## A table of Debye temperature, mean nearest-neighbour distance, Poisson's ratio and shear modulus for crystals of three elements

Here we look at 11 crystals of three elements. For each one, the table gives the Debye temperature, mean nearest-neighbour distance, Poisson's ratio and shear modulus as calculated with PBE using the unnamed code.

| crystal | elastic Debye temperature (K) | mean nearest-neighbour distance (Å) | Poisson's ratio | shear modulus (GPa) |
|---|---|---|---|---|
| HfPdBi (I4mm) | 170.0 | 2.920 | 0.366 | 24.9 |
| Li4MgHg3 (Im-3m) | 187.1 | 2.884 | 0.275 | 16.4 |
| AgSbO3 (Fd-3m) | 420.7 | 2.122 | 0.287 | 61.2 |
| MgZnO2 (P3m1) | 476.0 | 1.995 | 0.336 | 44.5 |
| YGaO3 (R3c) | 480.5 | 2.021 | 0.290 | 63.2 |
| Al2NiRu (Heusler) | 499.6 | 2.554 | 0.296 | 85.7 |
| Al2CoNi (Heusler) | 523.4 | 2.493 | 0.294 | 77.3 |
| ScInN2 (Imma) | 585.3 | 2.278 | 0.252 | 105.9 |
| ZrGeO4 (Cmmm) | 635.2 | 1.963 | 0.280 | 102.6 |
| NbGeO4 (Cmmm) | 671.1 | 1.944 | 0.262 | 117.8 |
| BeAl2O4 (P2_1/m) | 729.5 | 1.717 | 0.316 | 65.8 |

Looking down the column, NbGeO4 has the highest shear modulus in the table (117.8 GPa), while Li4MgHg3 has the lowest (16.4 GPa). As a general pattern, the shear modulus tends to be higher where the Debye temperature is higher. Some crystals may not follow it. Exceptions do occur, such as BeAl2O4 compared with ScInN2. With 729.5 K against 585.3 K, BeAl2O4 has the higher Debye temperature, but its shear modulus (65.8 GPa) is lower than that of ScInN2 (105.9 GPa).